Summary of change in volume per atom and substitution energy for point defects in crystals that contain zinc

Listed below are 9 point defects in crystals that contain zinc together with their change in volume per atom and substitution energy. These values were obtained from r2SCAN+rVV10 calculations in the unnamed plane-wave code.

<table>
<tr><th>crystal</th><th>crystal structure</th><th>defect</th><th>change in volume (%)</th><th>substitution energy (eV)</th></tr>
<tr><td>TiZnO3</td><td>R3c</td><td>Bi-doped, cell of 40 atoms</td><td>3.3</td><td>7.8</td></tr>
<tr><td>ZnAg2SiO4</td><td>Pc</td><td>Hg-doped, cell of 32 atoms</td><td>1.8</td><td>3.1</td></tr>
<tr><td>ZnO</td><td>zinc blende</td><td>Ag-doped, cell of 32 atoms</td><td>1.7</td><td>4.2</td></tr>
<tr><td>ZrZn2</td><td>cubic Laves</td><td>Ag-doped, cell of 24 atoms</td><td>1.0</td><td>0.7</td></tr>
<tr><td>ZnS</td><td>R3m</td><td>Si-doped, cell of 30 atoms</td><td>0.5</td><td>3.3</td></tr>
<tr><td>Mg3Zn2CdO6</td><td>P31m</td><td>Ga-doped, cell of 36 atoms</td><td>0.5</td><td>-0.3</td></tr>
<tr><td>MgZn2Hg3O6</td><td>P3m1</td><td>Mn-doped, cell of 36 atoms</td><td>0.3</td><td>-1.1</td></tr>
<tr><td>Cu2ZnSnS4</td><td>I-4</td><td>Sc-doped, cell of 32 atoms</td><td>-0.2</td><td>-3.1</td></tr>
<tr><td>La2Zn17</td><td>R-3m</td><td>Hf-doped, cell of 38 atoms</td><td>-2.8</td><td>1.9</td></tr>
</table>

In general, crystals with a higher substitution energy also have a larger change in volume per atom, although the relation is not strict. One exception is Hf-doped La2Zn17, compared with Ga-doped Mg3Zn2CdO6. Although the substitution energy of Hf-doped La2Zn17 is higher (1.9 eV against -0.3 eV), its change in volume per atom (-2.8 %) is smaller than that of Ga-doped Mg3Zn2CdO6 (0.5 %). Of the crystals in the table, Bi-doped TiZnO3 has the largest change in volume per atom, at 3.3 %, and Hf-doped La2Zn17 has the smallest, at -2.8 %. Separating the 5 crystals that contain oxygen from the rest gives mean changes in volume per atom of 1.5 % and -0.4 %, respectively.